### Tellurium-doped crystals: calculated maximum gap near the Fermi level, change in volume per atom and distance to the site's neighbours

The table below collects the calculated maximum gap near the Fermi level, change in volume per atom and distance to the site's neighbours of 6 tellurium-doped crystals, obtained with r2SCAN in the unnamed code.

```
crystal    crystal structure                      defect  max. gap near the Fermi level (eV)  change in volume (%)  mean distance to neighbours (Å)
PtN2                    Pa-3  Te-doped, cell of 24 atoms                               0.639                 4.887                           2.2436
Ga2AsP                Pmn2_1  Te-doped, cell of 32 atoms                               1.317                 3.258                           2.6809
GeO2                    Pbcn  Te-doped, cell of 24 atoms                               1.689                 6.755                           2.1042
AgCSN                   C2/c  Te-doped, cell of 32 atoms                               2.574                 3.070                           2.0270
Cs2SnCl6               Fm-3m  Te-doped, cell of 36 atoms                               2.705                 0.522                           2.5578
K3NaSe2O8              P-3m1  Te-doped, cell of 42 atoms                               4.080                 1.742                           1.8144
```

The maximum gap near the Fermi level ranges from 0.639 eV for Te-doped PtN2 to 4.080 eV for Te-doped K3NaSe2O8. Where the change in volume per atom is larger, the maximum gap near the Fermi level is usually smaller. Against this tendency, Te-doped GeO2 has a larger change in volume per atom than Te-doped PtN2 (6.755 % against 4.887 %) but a larger maximum gap near the Fermi level (1.689 eV against 0.639 eV).